# Crystals that contain selenium: longitudinal speed of sound and band gap

This table lists the longitudinal speed of sound and band gap of 8 crystals that contain selenium. The values were calculated with r2SCAN in VASP.

\begin{tabular}{lrrr}
\hline
crystal & structure & longitudinal speed of sound (km/s) & band gap (eV) \\
\hline
Al2CuPSe2 & I-4m2 & 5.638 & 1.3 \\
AlCd2AgSe4 & I-42m & 3.842 & 1.3 \\
Cd4SeS3 & Amm2 & 4.042 & 1.3 \\
Cd2SeS & P-4m2 & 3.890 & 1.2 \\
HfSe2 & Pca2\_1 & 4.153 & 1.1 \\
Pb4TeSe2S & Pmmm & 3.371 & 0.4 \\
SnPb2Se3 & P-3m1 & 3.530 & 0.3 \\
Hg3SeS2 & Imm2 & 3.147 & 0.0 \\
\hline
\end{tabular}

The table spans values of the longitudinal speed of sound from 3.147 km/s to 5.638 km/s. The top value is found for Al2CuPSe2. The bottom value is found for Hg3SeS2. In most cases, a larger band gap goes with a higher longitudinal speed of sound. One exception can be seen when AlCd2AgSe4 is compared with HfSe2. AlCd2AgSe4 has the larger band gap, 1.3 eV against 1.1 eV. But its longitudinal speed of sound is lower, 3.842 km/s against 4.153 km/s. A mean longitudinal speed of sound of 3.612 km/s is found for the 4 crystals that contain sulfur. The remaining crystals give a mean of 4.291 km/s.